# Crystals of four elements: calculated birefringence, static permittivity, formation energy and minimum optical phonon frequency

Below, 11 crystals of four elements are listed together with their birefringence, static permittivity, formation energy and minimum optical phonon frequency, which were obtained from PBE calculations in VASP.

```
crystal     structure  birefringence, extraordinary less ordinary index  static relative permittivity  formation energy (eV/atom)  min. optical phonon at Γ (cm⁻¹)
Sr2ZrTiO6        I4/m                                             0.017                        111.53                       -3.23                              -38
KNa2PS4         I-42m                                             0.000                          8.04                       -0.93                               68
CsRbSiF6        F-43m                                             0.000                          6.17                       -3.15                               60
Ba2HfTiO6        P4mm                                            -0.093                         56.16                       -3.24                               88
Ba2TiSnO6        P4mm                                            -0.078                         30.19                       -2.64                               88
ScAlGa2N4       P-42m                                            -0.026                         11.24                       -0.92                              179
RbKMg2F6        Fm-3m                                             0.000                          6.88                       -3.27                              110
ScAlMgO4          R3m                                            -0.114                         13.54                       -3.11                              139
K3NaCr2O8       P-3m1                                             0.011                         10.77                       -2.03                               29
Ba3MgNb2O9      P-3m1                                            -0.041                         51.02                       -2.94                               91
Sr2ZrSnO6        I4/m                                             0.030                         28.73                       -2.78                              -83
```

Crystals with a higher birefringence tend to have a lower minimum optical phonon frequency. This tendency is not followed by ScAlGa2N4 and Ba2HfTiO6. Although ScAlGa2N4 has the higher birefringence (-0.026, compared with -0.093 for Ba2HfTiO6), its minimum optical phonon frequency of 179 cm⁻¹ is higher than the 88 cm⁻¹ of Ba2HfTiO6.

RbKMg2F6 and Ba2TiSnO6 also depart from the tendency. Although a higher birefringence is obtained for RbKMg2F6 (0.000, compared with -0.078 for Ba2TiSnO6), its minimum optical phonon frequency of 110 cm⁻¹ is higher than the 88 cm⁻¹ found for Ba2TiSnO6. The birefringence ranges from -0.114 for ScAlMgO4 to 0.030 for Sr2ZrSnO6. Averaged over the 3 crystals that contain barium, the birefringence is -0.071, while the remaining crystals average -0.010. In the table of phonon frequencies, imaginary modes are listed as negative numbers. Where such a mode appears, the structure is not stable in the form in which it was computed.